# Table of mean nearest-neighbour distances for crystals that contain boron

The following table contains calculated mean nearest-neighbour distances for 9 crystals that contain boron. The calculations were done with r2SCAN+rVV10 in VASP 6.6.1. The column with the mean atomic mass is determined by the formula of each crystal rather than by the calculations.

```
crystal           mean atomic mass (u)  mean nearest-neighbour distance (Å)
Al2B4PN5 (Cm)                       17                               1.5599
GaBN2 (P-6m2)                       27                               1.6923
B2SbN (P-6m2)                       39                               1.9308
AlBN2 (P-6m2)                       16                               1.6538
AlBSb2 (Amm2)                       70                               2.3885
AlB3As2N2 (P3m1)                    30                               1.9024
B2PN (Cm)                           17                               1.6150
B2Te5 (I4/m)                        94                               2.3901
AlBN2 (P3m1)                        16                               1.6508
```

In this set, the mean nearest-neighbour distance is largest for B2Te5 and smallest for Al2B4PN5. The mean atomic mass and the mean nearest-neighbour distance mostly rise together in this table: a higher mean atomic mass usually goes with a larger mean nearest-neighbour distance. This does not hold for Al2B4PN5 and AlBN2 (P-6m2). Although the mean atomic mass of Al2B4PN5 is higher (17 u compared with 16 u), its mean nearest-neighbour distance of 1.5599 Å is smaller than the 1.6538 Å of AlBN2 (P-6m2).